**Computed mean nearest-neighbour distance and surface energy of films that contain cobalt**

We calculate the mean nearest-neighbour distance and surface energy of 14 films that contain cobalt with PET-OMAD-S, using UPET 0.3.1, and collect the results in the table below.

\begin{tabular}{lrrrr}
\hline
crystal & crystal structure & film & mean nearest-neighbour distance (Å) & surface energy (J/m²) \\
\hline
NbCoO4(100) & C2/m & 11.5 Å & 1.87 & 1.5 \\
CoNiCuMo(100) & I-4m2 & 7.2 Å & 2.42 & 2.6 \\
Co3Pd2PtO6(100) & C2/m & 14.7 Å & 1.90 & 1.9 \\
CoNiSi4(100) & C2/m & 18.7 Å & 2.28 & 1.5 \\
LaCo2B2(100) & I4/mmm & 7.1 Å & 2.13 & 2.1 \\
CoNiB2(100) & C2/m & 7.2 Å & 1.93 & 2.4 \\
CoWP(001) & Pnma & 6.7 Å & 2.24 & 2.7 \\
TiAlCoRh(110) & P4mm & 8.5 Å & 2.46 & 1.8 \\
LiCoO2(11-20) & P6\_3mc & 4.3 Å & 1.81 & 2.2 \\
CoNi2Si6(100) & I4/mmm & 5.7 Å & 2.29 & 1.7 \\
CoIrSi4(101) & P4/mmm & 6.4 Å & 2.29 & 1.3 \\
CoGe(001) & P2\_13 & 9.3 Å & 2.34 & 1.5 \\
TiCoMo(010) & Ima2 & 5.8 Å & 2.40 & 2.7 \\
LaCo2SiGe(100) & I4mm & 8.0 Å & 2.37 & 1.5 \\
\hline
\end{tabular}

The mean nearest-neighbour distance does not follow the surface energy in any clear way across these crystals. TiAlCoRh(110) has the largest mean nearest-neighbour distance in the table (2.46 Å), and LiCoO2(11-20) has the smallest mean nearest-neighbour distance (1.81 Å).